### Point defects in crystals that contain carbon, with calculated density of states near the Fermi level and change in volume per atom

Calculations with PBEsol in Quantum ESPRESSO gave the density of states near the Fermi level and change in volume per atom shown here. The table contains 8 point defects in crystals that contain carbon.

```
crystal,crystal structure,defect,DOS within 0.4 eV of the Fermi level (states/eV per atom),change in volume (%)
Ti4CN,I-4m2,"O-doped, cell of 30 atoms",0.560,-0.13
NbSiC2,P3m1,"Ta-doped, cell of 36 atoms",0.447,0.02
Nb2Mo2CN3,P3m1,12.5% V,0.424,-1.19
Hf3Al2WC2,P3m1,12.5% Si,0.337,3.47
TiNbCN,I-4m2,25% B,0.329,1.97
Ti5C2N3,I4/mmm,20% Hf,0.315,5.49
TiNbC2,R-3m,12.5% B,0.301,1.17
Zr3Ta2C5,R-3m,20% N,0.269,-1.40
```

The change in volume per atom and the density of states near the Fermi level show no clear relation in this table. Among these crystals, the density of states near the Fermi level is highest for O-doped Ti4CN (0.560 states/eV per atom). It is lowest for Zr3Ta2C5 with 20% N (0.269 states/eV per atom).